Gap between filled and empty levels, change in volume per atom and distance to the site's neighbours of point defects in crystals that contain oxygen: calculated values

For each of 9 point defects in crystals that contain oxygen, the table gives the gap between filled and empty levels, change in volume per atom and distance to the site's neighbours as calculated with PBEsol in the unnamed code.

| crystal | crystal structure | defect | gap between filled and empty levels (eV) | change in volume (%) | mean distance to neighbours (Å) |
|---|---|---|---|---|---|
| GeO2 | P4_12_12 | Co-doped, cell of 24 atoms | 0.7 | 2.48 | 1.78 |
| KAgO | I4/mmm | Mn-doped, cell of 36 atoms | 0.7 | -0.11 | 1.84 |
| SrTa2O6 | P4/mmm | Nb-doped, cell of 36 atoms | 2.0 | 0.00 | 1.98 |
| ScZnInO4 | R3m | Sn-doped, cell of 28 atoms | 0.0 | 0.97 | 2.16 |
| Mg3ZnO4 | Cmmm | Li-doped, cell of 48 atoms | 0.0 | -0.46 | 2.16 |
| CaSnO3 | R-3 | Pb-doped, cell of 40 atoms | 2.6 | 0.96 | 2.19 |
| Mg5Zn2O7 | C2/m | In-doped, cell of 42 atoms | 0.0 | 3.14 | 2.21 |
| ZnGaNO | Pca2_1 | P-doped, cell of 32 atoms | 1.1 | 3.83 | 2.23 |
| CdSnO3 | Pnma | 4.17% Se | 0.2 | 3.80 | 2.46 |

There is no clear trend linking the gap between filled and empty levels to the distance to the site's neighbours in these results. The 4 crystals that contain zinc have a mean gap between filled and empty levels of 0.3 eV, the others a mean of 1.2 eV.